The table holds band gap and mean nearest-neighbour distance for 9 crystals that contain oxygen. The values come from PBEsol calculations run in VASP 6.6.1. Remark: PBEsol usually underestimates band gaps compared with measurement.

\begin{tabular}{lrrr}
\hline
crystal & structure & band gap (eV) & mean nearest-neighbour distance (Å) \\
\hline
Ta2PdO6 & P-42\_1m & 0.0 & 1.938 \\
Ag2O3 & Fdd2 & 0.4 & 1.978 \\
IrSnO4 & I4\_1md & 0.0 & 1.998 \\
MgHgO2 & R3m & 0.0 & 2.028 \\
Ti2ZnNiO6 & R3 & 1.2 & 1.903 \\
BaV2Cu3H2O10 & C2/m & 0.0 & 1.626 \\
TiSi3O8 & P3 & 4.3 & 1.634 \\
KRhO2 & R-3m & 1.3 & 2.208 \\
Ga4TeSeO4 & Cmmm & 0.0 & 2.224 \\
\hline
\end{tabular}

Sorting by mean nearest-neighbour distance gives no recognisable order in band gap.